Calculated maximum atomic spin moment and volume per atom for crystals of three elements

The table lists 9 crystals of three elements with their maximum atomic spin moment and volume per atom. All values were calculated with PBEsol in the unnamed code.

```
crystal,max. spin moment of an atom (μB),volume per atom (Å³)
LuCrO3 (Pnma),2.312,10.5
CoNi2Cu2 (R3m),1.634,10.7
LiCrF4 (P2/m),2.319,10.7
CaRuO3 (Pnma),0.632,11.1
FeRu2Si (Heusler),2.843,12.4
Co5Ir5Ru2 (P3m1),1.604,12.6
Nb3Co4Ag (R-3m),1.005,13.7
YTi2Si2 (P-3m1),0.552,20.2
MnCd3Se4 (Pmm2),4.028,26.9
```

The table gives no sign of a clear link between the maximum atomic spin moment and the volume per atom. Of all entries, MnCd3Se4 has the largest volume per atom (26.9 Å³). At the other end stands LuCrO3, with 10.5 Å³.